## Computed mean nearest-neighbour distance and density of states near the Fermi level for a set of sheets that contain rhenium

For 11 sheets that contain rhenium, the mean nearest-neighbour distance and density of states near the Fermi level were calculated with PBE in Quantum ESPRESSO. The values are given below.

| crystal | mean nearest-neighbour distance (Å) | DOS within 0.2 eV of the Fermi level (states/eV per atom) |
|---|---|---|
| ReWSe4 | 2.53 | 0.42 |
| TiReS4 | 2.39 | 0.30 |
| TiReSe4 | 2.53 | 0.40 |
| ReTeSe | 2.59 | 0.89 |
| ZrReSe4 | 2.57 | 0.37 |
| ReTeS | 2.52 | 0.87 |
| ReMoTe4 | 2.72 | 0.37 |
| ReWS4 | 2.40 | 0.53 |
| Ti2ReSn2Se10 | 2.58 | 0.51 |
| ReWSeS3 | 2.42 | 0.53 |
| ReTe2 | 2.72 | 0.72 |

ReTeSe (mean nearest-neighbour distance 2.59 Å, density of states near the Fermi level 0.89 states/eV per atom) and Ti2ReSn2Se10 (mean nearest-neighbour distance 2.58 Å, density of states near the Fermi level 0.51 states/eV per atom) match in the one property but not in the other. No tendency linking the density of states near the Fermi level to the mean nearest-neighbour distance can be made out from these values.